Crystals of space group C2/m: formation energy and maximum atomic spin moment

Listed are 12 crystals of space group C2/m. For each, formation energy and maximum atomic spin moment were calculated with PBEsol, using GPAW.

```
crystal	formation energy (eV/atom)	max. spin moment of an atom (μB)
Zr2TiTaO8	-3.16	0.56
WMoO5	-2.05	0.64
SrScFe4Ge4	-0.35	1.21
Ba4Co2P3Cl3	-1.16	1.26
Co5Cu	0.07	1.63
Fe3Te4	-0.10	2.03
Fe2Ni3	-0.03	2.56
Ti2MnSe2S2	-1.14	3.25
CsCrCl3	-1.44	3.38
NbMnSi2Pb2	0.24	3.41
MnCoPd2	0.08	3.47
Mn2PdPt	0.04	3.50
```

- A higher formation energy mostly goes with a larger maximum atomic spin moment.
- Co5Cu and CsCrCl3 do not follow this tendency. The formation energy of Co5Cu is higher (0.07 eV/atom vs. -1.44 eV/atom), yet its maximum atomic spin moment is smaller than that of CsCrCl3 (1.63 μB vs. 3.38 μB).
- A further exception is Fe3Te4, which has the higher formation energy (-0.10 eV/atom against -1.14 eV/atom for Ti2MnSe2S2), yet its maximum atomic spin moment is smaller than that of Ti2MnSe2S2 (2.03 μB against 3.25 μB).

Whether each crystal can be synthesised is not determined by calculations of this kind, and some of them are hypothetical.